Crystals of space group Immm compared by density and volume per atom

For 11 crystals of space group Immm, the density and volume per atom were computed with r2SCAN+rVV10, using the unnamed code. The results are given in the table. Unlike the other columns, the mean atomic mass follows from the chemical formula and needs no calculation.

| crystal | density (g/cm³) | mean atomic mass (u) | volume per atom (Å³) |
|---|---|---|---|
| Mg3BeC8 | 2.08 | 15 | 11.8 |
| Sr2CuO3 | 5.55 | 48 | 14.3 |
| Si3GeSn4O16 | 6.15 | 37 | 10.0 |
| Y3Ga8 | 6.34 | 75 | 19.6 |
| HfTiGe2O8 | 6.67 | 42 | 10.4 |
| Ga8Cd3 | 6.77 | 81 | 20.0 |
| Ga8Pb3 | 8.07 | 107 | 22.1 |
| Al2InFe3Co6 | 8.08 | 57 | 11.8 |
| IrRu3O8 | 8.32 | 52 | 10.4 |
| AlIn2Fe3Co6 | 8.68 | 65 | 12.4 |
| Ni2Mo | 9.91 | 71 | 11.9 |

Looking at the volume per atom column, the largest value is 22.1 Å³ for Ga8Pb3 and the smallest is 10.0 Å³ for Si3GeSn4O16. The mean atomic mass and the volume per atom tend to go together in this table: a higher mean atomic mass usually comes with a larger volume per atom. The trend does not hold for HfTiGe2O8 and Mg3BeC8. The mean atomic mass is 42 u for HfTiGe2O8 and 15 u for Mg3BeC8, while the volume per atom is 10.4 Å³ and 11.8 Å³ respectively, so the volume per atom of HfTiGe2O8 is smaller. If we separate out the 3 crystals that contain gallium, their mean volume per atom comes to 20.6 Å³, against 11.6 Å³ for the rest.

Calculations of this kind do not tell us whether all of these crystals can actually be made, and some of them exist only on paper.